**A table of gap between filled and empty levels and maximum atomic spin moment for point defects in crystals that contain sulfur**

Here we look at 8 point defects in crystals that contain sulfur. For each one, r2SCAN+D3(BJ) calculations in VASP gave the gap between filled and empty levels and maximum atomic spin moment shown in the table. The crystal structures were relaxed beforehand with another method, r2SCAN.

| crystal | crystal structure | defect | gap between filled and empty levels (eV) | max. spin moment of an atom (μB) |
|---|---|---|---|---|
| Mg3SeS2 | P3m1 | P-doped, cell of 24 atoms | 0.0 | 0.32 |
| Hg3S2Cl2 | I2_13 | As-doped, cell of 28 atoms | 0.8 | 0.31 |
| MgBe4Se4S | Imm2 | P-doped, cell of 50 atoms | 0.7 | 0.31 |
| Ag3AsS3 | R3c | 25% Si | 0.6 | 0.24 |
| ZnAl2S4 | I-4 | 10% Ge | 0.5 | 0.19 |
| GeCS4 | I-4 | Sb-doped, cell of 30 atoms | 0.5 | 0.14 |
| CdSbS2Br | C2/m | 25% Se | 0.6 | 0.51 |
| Li3SbS3 | R-3 | Si-doped, cell of 28 atoms | 1.4 | 0.27 |

The maximum atomic spin moment ranges from 0.14 μB for Sb-doped GeCS4 up to 0.51 μB for CdSbS2Br with 25% Se. There is no clear tendency between gap between filled and empty levels and maximum atomic spin moment among these crystals.